## Table of elastic constant C11, volume per atom and longitudinal speed of sound for crystals of space group P-42m

Calculated with PET-OMAD-S in UPET 0.3.1: elastic constant C11, volume per atom and longitudinal speed of sound for 7 crystals of space group P-42m.

| crystal | C11 (GPa) | volume per atom (Å³) | longitudinal speed of sound (km/s) |
|---|---|---|---|
| Al2CdTe4 | 48.56 | 31.7 | 3.205 |
| Al6GaBSb8 | 82.75 | 27.5 | 4.509 |
| Al6GaBAs8 | 111.84 | 21.6 | 5.641 |
| AlGa2InP4 | 108.60 | 21.4 | 5.692 |
| Al4SbAsN2 | 168.53 | 16.5 | 5.840 |
| Sc6AlInN8 | 186.21 | 13.8 | 7.287 |
| B4AsPN2 | 369.33 | 9.1 | 10.244 |

The elastic constant C11 of B4AsPN2, 369.33 GPa, is the highest in the table. That of Al2CdTe4, 48.56 GPa, is the lowest. On the whole, elastic constant C11 follows longitudinal speed of sound: the higher the longitudinal speed of sound, the higher the elastic constant C11, with exceptions. AlGa2InP4 and Al6GaBAs8 go against this: AlGa2InP4 has the higher longitudinal speed of sound (5.692 km/s against 5.641 km/s) but the lower elastic constant C11 (108.60 GPa against 111.84 GPa). Elastic constant C11 averages 241.36 GPa over the 3 crystals that contain nitrogen and 87.94 GPa over the remaining ones.